The following table gathers calculated values of the substitution energy and distance to the site's neighbours for 12 tantalum-doped crystals. All of them come from PBEsol calculations carried out in VASP.

\begin{tabular}{lrrrr}
\hline
crystal & crystal structure & defect & substitution energy (eV) & mean distance to neighbours (Å) \\
\hline
BaSrCr2O6 & Fm-3m & Ta-doped, cell of 40 atoms & -4.17 & 1.967 \\
Zr3HfO8 & I-42m & Ta-doped, cell of 24 atoms & 3.44 & 2.003 \\
Ba2TiNbO6 & P4/mmm & Ta-doped, cell of 40 atoms & 0.96 & 2.010 \\
Ba2HfPbO6 & Fm-3m & Ta-doped, cell of 40 atoms & -6.41 & 2.023 \\
ScNbSi2O8 & I-4m2 & Ta-doped, cell of 48 atoms & -0.67 & 2.108 \\
Hf4CN & Cmmm & Ta-doped, cell of 24 atoms & 0.24 & 2.186 \\
NbC & rock salt & Ta-doped, cell of 32 atoms & -0.09 & 2.214 \\
Nb3B2 & P4/mbm & Ta-doped, cell of 30 atoms & -0.01 & 2.448 \\
NbSiAs & P4/nmm & Ta-doped, cell of 24 atoms & 0.29 & 2.679 \\
NbSi2 & P6\_422 & Ta-doped, cell of 27 atoms & 0.25 & 2.695 \\
Ti2Rh & I4/mmm & Ta-doped, cell of 27 atoms & 0.43 & 2.879 \\
ZrTi2 & P-6m2 & Ta-doped, cell of 36 atoms & 0.18 & 2.891 \\
\hline
\end{tabular}

In this set, no crystal exceeds Ta-doped Zr3HfO8 in substitution energy (3.44 eV), and none falls below Ta-doped Ba2HfPbO6 (-6.41 eV). The substitution energy does not follow the distance to the site's neighbours in any recognisable way across this set. The defects are neutral, and their energies refer to atoms exchanged with the pure elements.